Here you find 8 tin-doped crystals. For each of them, the distance to the site's neighbours and change in volume per atom were calculated with PBE in VASP, and the table shows the results.

```
crystal     crystal structure                      defect  mean distance to neighbours (Å)  change in volume (%)
In                      I-43m  Sn-doped, cell of 29 atoms                            3.639                  -0.1
In3Pd2                  P-3m1  Sn-doped, cell of 30 atoms                            3.069                   0.4
Cu3AsSe4                I-42m  Sn-doped, cell of 32 atoms                            2.605                   1.0
Ta                        bcc  Sn-doped, cell of 32 atoms                            2.943                   0.5
AlGa2PN2                   Cm  Sn-doped, cell of 36 atoms                            2.572                   9.6
TaNbO5                     Cm  Sn-doped, cell of 28 atoms                            2.078                   0.7
ScAl2InO6                  R3  Sn-doped, cell of 40 atoms                            2.097                   3.9
Li4GaAu2Pb                R3m  Sn-doped, cell of 32 atoms                            3.002                  -1.1
```

The largest distance to the site's neighbours in the table belongs to Sn-doped In and the smallest distance to the site's neighbours to Sn-doped TaNbO5. The distance to the site's neighbours and the change in volume per atom tend to move in opposite directions in this table, although not every pair of crystals follows the pattern. One exception is Sn-doped AlGa2PN2, whose distance to the site's neighbours of 2.572 Å is larger than the 2.078 Å of Sn-doped TaNbO5, whilst its change in volume per atom, 9.6 %, is larger than 0.7 %. A close distance to the site's neighbours does not mean a close change in volume per atom. For Sn-doped Cu3AsSe4, the distance to the site's neighbours is 2.605 Å and the change in volume per atom 1.0 %, for Sn-doped AlGa2PN2 the distance to the site's neighbours is 2.572 Å and the change in volume per atom 9.6 %.